## Crystals that contain oxygen: band gaps from calculation

Elk calculations at the WC level supplied the band gaps of the 17 crystals that contain oxygen collected here. Before these calculations, the crystal structures were relaxed with r2SCAN. No calculation is behind the mean atomic mass. The formula of each crystal determines it. As a rule, WC underestimates band gaps compared with measurement.

```
crystal       structure  band gap (eV)  mean atomic mass (u)
SrPb3O4           Pm-3m          0.000                  96.7
Ag2O       antifluorite          0.000                  77.2
SbO2             rutile          0.000                  51.3
SbO2           fluorite          0.000                  51.3
ZnO            wurtzite          0.698                  40.7
HfO2           P4_2/nmc          4.594                  70.2
YTaO4              Cmmm          2.712                  55.6
Zr2N2O           I4/mmm          1.548                  45.3
BaSrNb2O6        P4/mmm          0.000                  50.7
Ba2TaAlO6         Fm-3m          3.608                  57.9
PbO           rock salt          0.000                 111.6
ScTaO4             Cmmm          2.583                  48.3
ZnCuO2           P4/mmm          0.000                  40.2
HfPbO3             P4mm          2.181                  86.7
SnO2           P4_2/nmc          1.034                  50.2
ZnO           rock salt          0.849                  40.7
ZrO2           P4_2/nmc          4.002                  41.1
```

Knowing the band gap of a crystal here says little about its mean atomic mass.